### Data set: density and mean nearest-neighbour distance of crystals that contain nickel

We calculate the density and mean nearest-neighbour distance of 12 crystals that contain nickel with WC, running Quantum ESPRESSO, and collect the results in this table. The mean atomic mass does not come from the calculations. It follows directly from the formula.

\begin{tabular}{lrrrr}
\hline
crystal & structure & density (g/cm³) & mean nearest-neighbour distance (Å) & mean atomic mass (u) \\
\hline
YNi2B2C & I4/mmm & 6.3 & 1.847 & 39.99 \\
NiSi2 & fluorite & 4.8 & 2.340 & 38.29 \\
NiSi & P2\_13 & 6.4 & 2.349 & 43.39 \\
Ni2Ge & P6\_3/mmc & 9.2 & 2.368 & 63.34 \\
AlNi & CsCl type & 6.1 & 2.480 & 42.84 \\
MnNi3 & Cu3Au type & 8.9 & 2.482 & 57.75 \\
MnNi & CsCl type & 8.0 & 2.488 & 56.82 \\
Ni3Pt & Cu3Au type & 13.1 & 2.551 & 92.79 \\
CoNiPtRu & Pmmm & 13.8 & 2.566 & 103.44 \\
NiIrRu2 & P3m1 & 14.5 & 2.568 & 113.26 \\
LuNiSb & half-Heusler & 10.0 & 2.677 & 118.47 \\
YNiSb & half-Heusler & 7.2 & 2.718 & 89.79 \\
\hline
\end{tabular}

As a rule, though not without exceptions, the mean nearest-neighbour distance is larger where the mean atomic mass is higher. The tendency does not hold for Ni2Ge and MnNi. Although Ni2Ge has a higher mean atomic mass (63.34 u, against 56.82 u for MnNi), its mean nearest-neighbour distance of 2.368 Å is smaller than the 2.488 Å of MnNi.

The tendency likewise fails for CoNiPtRu and YNiSb. With 103.44 u, the mean atomic mass of CoNiPtRu is higher than the 89.79 u of YNiSb, while the mean nearest-neighbour distance of CoNiPtRu is smaller, at 2.566 Å against 2.718 Å. YNi2B2C shows the smallest mean nearest-neighbour distance (1.847 Å), while YNiSb shows the largest (2.718 Å).